The following table holds results for 14 crystals of space group C2 that contain selenium, namely their band gap, formation energy and volume per atom. These were computed with r2SCAN in VASP 6.6.1. The mean atomic mass follows from the formula of each crystal, so it is known before any calculation is run.

<table>
<tr><th>crystal</th><th>band gap (eV)</th><th>mean atomic mass (u)</th><th>formation energy (eV/atom)</th><th>volume per atom (Å³)</th></tr>
<tr><td>Fe4SeS5</td><td>0.00</td><td>46.3</td><td>-0.319</td><td>14.09</td></tr>
<tr><td>TiSeS</td><td>1.40</td><td>53.0</td><td>-1.147</td><td>27.58</td></tr>
<tr><td>ZrSeS</td><td>0.43</td><td>67.4</td><td>-1.686</td><td>25.22</td></tr>
<tr><td>LaTa2AlSe8</td><td>0.47</td><td>96.6</td><td>-1.013</td><td>26.43</td></tr>
<tr><td>In2CuAgTe2Se2</td><td>0.22</td><td>101.8</td><td>-0.442</td><td>29.10</td></tr>
<tr><td>Ge2Se3S</td><td>2.08</td><td>69.0</td><td>-0.333</td><td>27.14</td></tr>
<tr><td>AlGaCu2Se2O2</td><td>0.00</td><td>51.7</td><td>-1.094</td><td>16.05</td></tr>
<tr><td>In2Ag2Te3Se</td><td>0.47</td><td>113.4</td><td>-0.410</td><td>32.48</td></tr>
<tr><td>GeSeS</td><td>0.00</td><td>61.2</td><td>-0.183</td><td>21.32</td></tr>
<tr><td>SiGeSe2S2</td><td>2.15</td><td>53.8</td><td>-0.493</td><td>25.29</td></tr>
<tr><td>HfSnTe2Se2</td><td>0.68</td><td>118.4</td><td>-0.569</td><td>36.81</td></tr>
<tr><td>Cd4Hg2Te4SeS</td><td>0.45</td><td>122.7</td><td>-0.459</td><td>32.57</td></tr>
<tr><td>Fe2Se2S</td><td>0.00</td><td>60.3</td><td>-0.200</td><td>15.33</td></tr>
<tr><td>ZnCuAgSnSe4</td><td>0.19</td><td>83.9</td><td>-0.451</td><td>24.68</td></tr>
</table>

Compare ZrSeS and SiGeSe2S2: the volume per atom is nearly equal (25.22 Å³ and 25.29 Å³), yet the band gap differs clearly (0.43 eV and 2.15 eV). As a general tendency, the volume per atom and the band gap rise together: crystals whose volume per atom is larger usually have a larger band gap. This does not hold for Cd4Hg2Te4SeS and SiGeSe2S2. Although Cd4Hg2Te4SeS has the larger volume per atom of the two (32.57 Å³ against 25.29 Å³), its band gap is smaller, at 0.45 eV against 2.15 eV. Another case that does not follow the tendency is In2CuAgTe2Se2 compared with LaTa2AlSe8. With 29.10 Å³, In2CuAgTe2Se2 has the larger volume per atom of the two, against 26.43 Å³ for LaTa2AlSe8, but its band gap of 0.22 eV is smaller than the 0.47 eV found for LaTa2AlSe8. Among the crystals, 3 contain germanium. Their mean band gap is 1.41 eV, compared with 0.39 eV for the remaining ones.